The table lists the density of states near the Fermi level and Fermi velocity of 11 crystals of space group P2/m, calculated with PBE in CP2K. Before these calculations, the crystal structures had been relaxed with PBEsol.

\begin{tabular}{lrr}
\hline
crystal & DOS within 0.2 eV of the Fermi level (states/eV per atom) & mean Fermi velocity (×10⁵ m/s) \\
\hline
Co2PtRh & 1.21 & 2.7 \\
LaVMo2 & 1.06 & 3.2 \\
HfVMo2 & 1.10 & 3.9 \\
ZrVMo2 & 1.12 & 3.9 \\
ScNbMo2 & 0.99 & 4.1 \\
MgNbMo2 & 0.72 & 4.1 \\
HfNbMo2 & 1.04 & 4.4 \\
Nb2VRe & 0.73 & 5.2 \\
AlNiCu2 & 0.45 & 5.4 \\
TaNbW2 & 0.68 & 5.9 \\
WMo3 & 0.59 & 7.2 \\
\hline
\end{tabular}

Co2PtRh has the highest density of states near the Fermi level in the table, 1.21 states/eV per atom, and AlNiCu2 the lowest density of states near the Fermi level, 0.45 states/eV per atom. In most cases, a crystal with a higher density of states near the Fermi level has a lower Fermi velocity. ZrVMo2 goes against this: its density of states near the Fermi level is higher than that of LaVMo2 (1.12 states/eV per atom against 1.06 states/eV per atom), yet its Fermi velocity is higher (3.9 ×10⁵ m/s against 3.2 ×10⁵ m/s).